Calculations with PBEsol in VASP 6.6.1 were carried out for 12 crystals of four elements. The table gives the resulting mean nearest-neighbour distance and density. The column for mean atomic mass is computed from the formula of each crystal and is independent of the method used.

```
crystal      structure  mean nearest-neighbour distance (Å)  mean atomic mass (u)  density (g/cm³)
Ba3TiMoO8          R3m                               1.9723                    53             5.34
Lu2TiAlO6        Fm-3m                               1.9986                    52             8.23
Ti2Mo2CN         I-4m2                               2.0154                    52             7.01
SrCaW2O6        P4/mmm                               2.1350                    59             7.95
Co2NiPtSi8      I4/mmm                               2.3291                    50             6.16
ZrHfSO            P3m1                               2.4114                    79             9.22
LaNi2SiGe         Fmm2                               2.4889                    71             7.24
Rb2LiRhCl6       P-3m1                               2.5638                    49             3.30
Hg5TeSe2S2         R3m                               2.6186                   135             7.84
In2CuAuTe4         I-4                               2.6407                   125             6.68
TaPt2WTe8         P2/m                               2.7006                   148             9.55
SnPb3Te2Se2         Cm                               2.9847                   144             7.79
```

A larger mean nearest-neighbour distance mostly goes together with a higher mean atomic mass in this table. One departure from the trend concerns Rb2LiRhCl6 and Ba3TiMoO8. With a mean nearest-neighbour distance of 2.5638 Å, Rb2LiRhCl6 lies above Ba3TiMoO8 at 1.9723 Å, but its mean atomic mass, 49 u, is lower than that of Ba3TiMoO8, 53 u. Of the crystals in the table, SnPb3Te2Se2 has the largest mean nearest-neighbour distance at 2.9847 Å, and Ba3TiMoO8 the smallest at 1.9723 Å.